Calculated elastic constant C11, Young's modulus and density across crystals that contain yttrium

This table covers 16 crystals that contain yttrium. Its columns show the elastic constant C11, Young's modulus and density. Each value is the result of a calculation with SevenNet-l3i5, done in SevenNet 0.13.0. Whether all of these crystals can be made is a separate question. These calculations do not answer it. Some of the crystals are known only on paper.

| crystal | structure | C11 (GPa) | Young's modulus (GPa) | density (g/cm³) |
|---|---|---|---|---|
| Y6Al2N | Fm-3m | 94.7 | 52.9 | 4.6 |
| LaYCu2Sb4 | P4mm | 103.0 | 63.1 | 7.3 |
| YHF2 | P4/mmm | 204.6 | 63.6 | 2.6 |
| YInCu2 | Heusler | 115.2 | 71.4 | 7.5 |
| La5YO9 | P3m1 | 189.6 | 77.7 | 6.4 |
| YGaRu3Bi | P-6m2 | 162.4 | 94.0 | 9.7 |
| YCu2SiGe | I4mm | 164.0 | 122.1 | 6.4 |
| YP | rock salt | 180.8 | 124.8 | 4.4 |
| YGaO3 | P6_3/mmc | 227.2 | 174.6 | 5.4 |
| YNbSi2O8 | I-4 | 352.1 | 202.7 | 4.9 |
| YScAl2O6 | P-3m1 | 261.8 | 220.4 | 4.2 |
| Y2ScInN4 | R-3m | 314.7 | 242.1 | 6.0 |
| La2YAl3O9 | P-3m1 | 368.2 | 249.9 | 6.1 |
| YSc2InN4 | I-4m2 | 300.0 | 254.4 | 5.7 |
| Y2Sc3N5 | R-3m | 332.7 | 290.2 | 4.9 |
| YSc2N3 | I4/mmm | 337.2 | 296.7 | 4.8 |

As a rule, the elastic constant C11 goes up with the Young's modulus. It is a tendency, not a law. The tendency does not hold for YSc2InN4 and YNbSi2O8. With 254.4 GPa against 202.7 GPa, YSc2InN4 has the higher Young's modulus, but with 300.0 GPa against 352.1 GPa, its elastic constant C11 is lower.

The Young's modulus ranges from 52.9 GPa for Y6Al2N up to 296.7 GPa for YSc2N3. The 5 crystals that contain scandium have a mean Young's modulus of 260.8 GPa. The others average 117.9 GPa.